# The defect formation energy and density of states near the Fermi level of point defects in crystals that contain silicon

Here we turn to 7 point defects in crystals that contain silicon. Their defect formation energy and density of states near the Fermi level, as calculated with PBE in VASP 6.6.1, are listed in the table that follows.

| crystal | crystal structure | defect | defect formation energy (eV) | DOS within 0.4 eV of the Fermi level (states/eV per atom) |
|---|---|---|---|---|
| Ti4Si3Ge | Fmmm | Ge vacancy, cell of 31 atoms | 1.79 | 0.727 |
| MoSiC2 | P-4m2 | F interstitial, +1% biaxial strain in the (001) plane, cell of 33 atoms | 0.05 | 0.632 |
| TiNbSi4 | F222 | Si-on-Nb antisite, cell of 36 atoms | 4.49 | 0.357 |
| Pt4SiGe | C2/m | Si vacancy, cell of 23 atoms | 3.05 | 0.352 |
| Co4NiSi10 | C2/m | Ni-on-Co antisite (site 2 of 2), cell of 30 atoms | 0.13 | 0.257 |
| Si5Ge2C3 | P3m1 | Si-on-C antisite (site 1 of 3), cell of 30 atoms | 0.70 | 0.220 |
| Si4Ge4SnC | Cm | Ge vacancy (site 1 of 4), cell of 29 atoms | 0.67 | 0.116 |

The defect formation energy does not appear to follow the density of states near the Fermi level in any clear way across this table. Splitting the table into the 3 crystals that contain carbon and those that do not, we find mean values of the defect formation energy of 0.47 eV and 2.37 eV respectively. The energies listed are those of neutral defects, where atoms are exchanged with the pure elements.